## Work function and density of states near the Fermi level for a set of films that contain aluminium

For this report I calculated the work function and density of states near the Fermi level of 7 films that contain aluminium, using r2SCAN+D3(BJ)-ATM in the unnamed plane-wave code, and the results are gathered in the table below.

| crystal | crystal structure | film | work function (eV) | DOS within 0.2 eV of the Fermi level (states/eV per atom) |
|---|---|---|---|---|
| HfAl(11-20) | WC type | 10.7 Å | 3.27 | 0.54 |
| ThLuAl6(11-20) | P-6m2 | 6.3 Å | 3.85 | 0.70 |
| TiAl2(100) | Cmmm | 7.8 Å | 4.25 | 0.66 |
| TiAl2Ag(110) | P4/mmm | 8.1 Å | 4.35 | 0.62 |
| Al2Cu(010) | Cmcm | 5.8 Å | 4.52 | 0.43 |
| AlB2(10-11) | P6/mmm | 6.1 Å | 4.56 | 0.27 |
| Al3Pt2(10-10) | P-3m1 | 14.6 Å | 4.68 | 0.21 |

Broadly speaking, the work function falls as the density of states near the Fermi level rises, though there are some exceptions. One exception concerns TiAl2(100) and HfAl(11-20). The density of states near the Fermi level is higher for TiAl2(100) (0.66 states/eV per atom) than for HfAl(11-20) (0.54 states/eV per atom), while the work function of TiAl2(100), at 4.25 eV, is larger than that of HfAl(11-20), at 3.27 eV. The work function is largest for Al3Pt2(10-10), at 4.68 eV, and smallest for HfAl(11-20), at 3.27 eV.